## Table of maximum shift of a host atom, defect formation energy and outward shift of the neighbours for point defects in crystals that contain tellurium

Each row is one of 9 point defects in crystals that contain tellurium. The columns hold maximum shift of a host atom, defect formation energy and outward shift of the neighbours. The values come from PET-MAD-S 1.6 calculations run in UPET 0.3.1.

| crystal | crystal structure | defect | max. shift of a host atom (Å) | defect formation energy (eV) | mean outward shift of neighbours (Å) |
|---|---|---|---|---|---|
| TaTeF2 | P4/mmm | Ta vacancy, cell of 31 atoms | 0.94 | −1.36 | 0.199 |
| Ge2TeS | Cm | S-on-Ge antisite (next to 2 S and 1 Te), cell of 36 atoms | 0.82 | 0.65 | 0.435 |
| Zn2Hg3Te4Se | R3m | Zn vacancy (next to 3 Se and 1 Te), cell of 29 atoms | 0.38 | 1.86 | 0.111 |
| PdTe | P4_2/m | Te-on-Pd antisite (site 2 of 3), cell of 32 atoms | 0.30 | 0.64 | 0.297 |
| Sb2TeSe2 | – | Sb vacancy (next to 3 Se and 3 Te), sheet, cell of 34 atoms | 0.29 | 1.17 | 0.022 |
| GeSnTeSe | R3m | Sn vacancy, cell of 27 atoms | 0.23 | 0.49 | 0.209 |
| Au2BiSbTe4 | P1 | Au vacancy (site 1 of 2), cell of 31 atoms | 0.20 | 0.01 | 0.035 |
| Ti5Te4 | I4/m | Ti vacancy (12-fold site), cell of 26 atoms | 0.13 | 1.58 | −0.021 |
| Zn2TeSe | P-4m2 | Se-on-Te antisite, cell of 32 atoms | 0.13 | −0.57 | −0.127 |

Where the outward shift of the neighbours is larger, the maximum shift of a host atom is usually larger too. The Te-on-Pd antisite in PdTe and the Ta vacancy in TaTeF2 run against this tendency. The outward shift of the neighbours of the Te-on-Pd antisite in PdTe is larger, at 0.297 Å against 0.199 Å. Yet its maximum shift of a host atom is smaller, at 0.30 Å against 0.94 Å.

The defects carry no charge. Atoms added or removed are taken from or given to the pure elements.